## Crystals that contain selenium compared by densities of states near the Fermi level

Using GPAW and rSCAN, I worked out the densities of states near the Fermi level of 10 crystals that contain selenium. The results are gathered in the table. The atomic positions and cells had been relaxed with r2SCAN+D3(BJ) before I ran these calculations. No calculation lies behind the mean atomic mass. The formula fixes it.

\begin{tabular}{lrrr}
\hline
crystal & structure & DOS within 0.2 eV of the Fermi level (states/eV per atom) & mean atomic mass (u) \\
\hline
YNbTe2Se2 & P-6m2 & 0.90 & 99.2 \\
NbReSe2S2 & P-6m2 & 0.66 & 83.5 \\
TaSe2 & R-3m & 0.53 & 113.0 \\
GaIn2Se2S2 & P3m1 & 0.43 & 74.5 \\
TaMoSeS3 & P3m1 & 0.42 & 75.3 \\
ReMoSe2S2 & P-6m2 & 0.40 & 84.0 \\
ReWSe2S2 & P-6m2 & 0.37 & 98.7 \\
TiSe2 & CdI2 type & 0.24 & 68.6 \\
ZrHfTe2Se2 & P-3m1 & 0.21 & 113.8 \\
CdSe & rock salt & 0.19 & 95.7 \\
\hline
\end{tabular}

If I sort the table by density of states near the Fermi level, YNbTe2Se2 comes out on top at 0.90 states/eV per atom and CdSe at the bottom at 0.19 states/eV per atom. In this table I find no clear connection between the mean atomic mass and the density of states near the Fermi level. Nearly equal mean atomic masses need not mean similar densities of states near the Fermi level. TaSe2 has 113.0 u and 0.53 states/eV per atom, ZrHfTe2Se2 has 113.8 u and 0.21 states/eV per atom.